Calculated effective electron mass, volume per atom and band gap for 10 crystals that contain gallium. Method: r2SCAN. Code: VASP.

```
crystal	electron mass (mₑ)	volume per atom (Å³)	band gap (eV)
Ga4SbAsP2 (P-42m)	0.09	22.85	0.625
GaInCdS4 (P222)	0.22	24.38	1.998
Ga2CdS4 (spinel)	0.29	20.21	1.943
MgGa2N2F2 (F-43m)	0.21	12.02	0.629
Ga2Cd3SnO8 (Cm)	0.19	12.78	0.609
Ga2GeS (I-42d)	0.08	22.07	1.148
GaAgHg2SeS3 (Cm)	0.07	24.57	0.417
ScGa3O6 (Cm)	0.31	10.64	3.463
Sc4GaN5 (R-3m)	0.34	11.05	0.747
Zn2Al3GaO8 (R-3m)	0.34	9.66	4.320
```

Most crystals here follow one pattern. The larger the effective electron mass, the smaller the volume per atom. A few break it. Not all pairs follow. For GaInCdS4, effective electron mass is 0.22 mₑ and volume per atom is 24.38 Å³. For Ga2Cd3SnO8, effective electron mass is 0.19 mₑ and volume per atom is 12.78 Å³. So the larger effective electron mass comes with the larger volume per atom here. Another exception: Ga2CdS4 against MgGa2N2F2. The effective electron mass of Ga2CdS4 is larger, 0.29 mₑ against 0.21 mₑ. Its volume per atom is still larger, 20.21 Å³ against 12.02 Å³. Average effective electron mass: 0.28 mₑ over the 3 crystals that contain oxygen, 0.19 mₑ over all others.